For 10 films with (010) faces, the density of states near the Fermi level and work function were calculated with PBE, using VASP. The values are collected below. These values rest on structures relaxed earlier with LDA.

```
crystal         crystal structure    film  DOS within 0.2 eV of the Fermi level (states/eV per atom)  work function (eV)
NiMo2B2(010)                 Immm   6.7 Å                                                      0.460               5.062
Pd2Pt4Ge3(010)               Amm2   5.8 Å                                                      0.499               5.034
Si4GeC(010)                  Imm2   7.3 Å                                                      0.194               4.743
NiPtSi2(010)               Pmc2_1  22.9 Å                                                      0.367               4.661
TiMo(010)                    Cmme   9.1 Å                                                      1.418               4.563
Hf2Ti7(010)                  Amm2  20.4 Å                                                      1.219               4.332
TiTaAl4(010)                 Amm2   5.8 Å                                                      0.602               4.310
NiPdGe2(010)               Pmc2_1  11.9 Å                                                      0.445               4.258
ZnAg3(010)                   C2/m   8.5 Å                                                      0.318               4.239
LiMg2Sn(010)                   Cm   5.0 Å                                                      0.492               3.481
```

No crystal here has a density of states near the Fermi level above that of TiMo(010), which is 1.418 states/eV per atom, and none has one below that of Si4GeC(010), which is 0.194 states/eV per atom. There is no clear connection here between the work function and the density of states near the Fermi level. The work function is almost equal for Hf2Ti7(010) (4.332 eV) and TiTaAl4(010) (4.310 eV), but the density of states near the Fermi level is 1.219 states/eV per atom for the first and 0.602 states/eV per atom for the second. The mean density of states near the Fermi level is 1.080 states/eV per atom for the 3 crystals that contain titanium and 0.396 states/eV per atom for those that do not.